### Computed values of volume per atom, Fermi velocity, density of states near the Fermi level and density for crystals of space group Cmmm

I used Quantum ESPRESSO with PBE to calculate the volume per atom, Fermi velocity, density of states near the Fermi level and density for 8 crystals of space group Cmmm. The table gives the values I obtained.

```
crystal  volume per atom (Å³)  mean Fermi velocity (×10⁵ m/s)  DOS within 0.2 eV of the Fermi level (states/eV per atom)  density (g/cm³)
TaW                      17.0                             6.3                                                      0.757             17.8
Cu3Rh                    12.6                             3.8                                                      0.751              9.7
CoNi2Pd                  12.2                             2.4                                                      1.418              9.6
GaMo3                    15.6                             5.3                                                      0.589              9.5
Al3Pt                    15.4                             7.9                                                      0.338              7.4
MoSi                     14.4                             6.2                                                      0.755              7.1
V3Ga                     13.8                             2.8                                                      1.134              6.7
AlIn                     22.2                            14.5                                                      0.407              5.3
```

In general I found that a higher Fermi velocity goes together with a larger volume per atom, but not in every case. An example that breaks the pattern is Cu3Rh compared with V3Ga. Its Fermi velocity (3.8 ×10⁵ m/s) is higher than that of V3Ga (2.8 ×10⁵ m/s), and still its volume per atom (12.6 Å³) is smaller than the 13.8 Å³ of V3Ga. I found the largest volume per atom for AlIn, at 22.2 Å³, while the smallest belongs to CoNi2Pd, at 12.2 Å³.